For 9 crystals of space group P-62m that contain oxygen, mean nearest-neighbour distances were calculated with r2SCAN in VASP. The table sums up what came out. The mean atomic mass column is worked out from the formula and is not an output of the calculations.

```
crystal,mean atomic mass (u),mean nearest-neighbour distance (Å)
Ca2PH3O6,17.5,1.398
Sc3TiO6,27.9,1.969
Ba2H3NO6,32.3,1.369
Y3TiO6,41.1,2.063
Y3VO6,41.4,2.055
Y3MnO6,41.8,2.054
RbO,50.7,2.156
Ba3SrCa2O6,56.3,2.541
La3VO6,56.4,2.137
```

In most cases a larger mean nearest-neighbour distance goes along with a higher mean atomic mass. Y3TiO6 goes against this: its mean nearest-neighbour distance is larger than that of Y3MnO6 (2.063 Å against 2.054 Å), yet its mean atomic mass is lower (41.1 u against 41.8 u).

As usual with this kind of calculation, it is not clear that every crystal here can be made. Some exist only on paper.